### Computed change in volume per atom and substitution energy for tin-doped crystals

For 8 tin-doped crystals, the table gives change in volume per atom and substitution energy as calculated with HSE06 in VASP.

```
crystal   crystal structure                      defect  change in volume (%)  substitution energy (eV)
GeTe                    R3m  Sn-doped, cell of 54 atoms                  0.72                      -0.3
BaSi2                P4_332  Sn-doped, cell of 48 atoms                  1.34                       0.1
SiS2                  I-42d  Sn-doped, cell of 48 atoms                  1.85                       1.1
AlCdAsSe                R3m  Sn-doped, cell of 28 atoms                  2.93                       2.1
ZnS                  P6_3mc  Sn-doped, cell of 32 atoms                  3.52                       2.8
MgSe            zinc blende  Sn-doped, cell of 54 atoms                  1.52                       3.1
SiC                     R3m  Sn-doped, cell of 40 atoms                  2.40                       3.3
B                      R-3m  Sn-doped, cell of 48 atoms                  5.23                       8.1
```

- A tendency is clear: where the change in volume per atom is larger, the substitution energy is mostly higher too.
- Against the trend, the substitution energy of Sn-doped AlCdAsSe (2.1 eV) is lower than that of Sn-doped MgSe (3.1 eV), even though the change in volume per atom of Sn-doped AlCdAsSe is larger, 2.93 % against 1.52 %.
- The substitution energy is highest for Sn-doped B (8.1 eV) and lowest for Sn-doped GeTe (-0.3 eV).

For these energies, the defects are neutral and the pure elements serve as the source and sink of atoms.